We report the defect formation energy, gap between filled and empty levels and outward shift of the neighbours of 18 point defects in crystals that contain sulfur. Every value results from a calculation with PBE in VASP 6.6.1.

```
crystal    crystal structure                                                                   defect  defect formation energy (eV)  gap between filled and empty levels (eV)  mean outward shift of neighbours (Å)
Hg2SeS                  P3m1  Se vacancy, −0.75% biaxial strain in the (0001) plane, cell of 35 atoms                         1.921                                      0.00                                  0.52
WS3                   P4/ncc                                        S-on-W antisite, cell of 32 atoms                         3.928                                      0.00                                  0.18
HfTiS4                    Pc                                             Ti vacancy, cell of 23 atoms                         5.893                                      0.00                                  0.20
CdHgSeS                 Pmm2                                      Se-on-Hg antisite, cell of 32 atoms                         1.725                                      0.00                                 -0.03
Cu2ZnSnS4                I-4                               Cu vacancy (site 1 of 2), cell of 31 atoms                         0.788                                      0.00                                 -0.03
CsGaS2                  C2/c                                             Ga vacancy, cell of 31 atoms                         4.018                                      0.04                                 -0.12
HfSnS4                  Imma                                      Hf-on-Sn antisite, cell of 24 atoms                        -3.794                                      0.13                                 -0.04
Cd3TeSeS                P3m1                                       Te-on-S antisite, cell of 24 atoms                         0.319                                      0.14                                  0.20
Bi2S2O                     –                         S vacancy (1-fold site), sheet, cell of 19 atoms                         1.461                                      0.17                                 -0.98
MgPb2Se2S              P-3m1                                      Pb-on-Mg antisite, cell of 24 atoms                         1.507                                      0.34                                  0.16
Sn2SeS3                 Ima2                                S vacancy (site 2 of 2), cell of 23 atoms                         1.216                                      0.39                                  0.12
Zn4TeSeS2                R3m                                S vacancy (site 2 of 2), cell of 31 atoms                         3.411                                      0.51                                 -0.03
CdPbSeS                  R3m                                       Se-on-S antisite, cell of 28 atoms                        -0.006                                      0.64                                  0.06
MgHgS2                   R3m                      S vacancy (next to 1 Hg and 3 Mg), cell of 27 atoms                         2.319                                      1.11                                 -0.13
Li8SeS3                Pm-3m                                              S vacancy, cell of 47 atoms                         4.684                                      1.18                                  0.02
Zn5CdS6                 P3m1                                S vacancy (site 3 of 6), cell of 35 atoms                         3.107                                      1.42                                 -0.11
Na2ZnS2                 Ibam                                              S vacancy, cell of 29 atoms                         2.921                                      1.61                                 -0.32
Zn2SeS                  P3m1     Se vacancy, −3% biaxial strain in the (0001) plane, cell of 35 atoms                         2.414                                      1.74                                 -0.26
```

Across the table, the defect formation energy gives no clear indication of the gap between filled and empty levels. The table spans defect formation energy values between -3.794 eV, for the Hf-on-Sn antisite in HfSnS4, and 5.893 eV, for the Ti vacancy in HfTiS4. We split the table into the 3 crystals that contain tin and the others. Their mean defect formation energy is -0.597 eV and 2.641 eV, respectively. All defects are neutral, and their energies refer to atoms exchanged with the pure elements.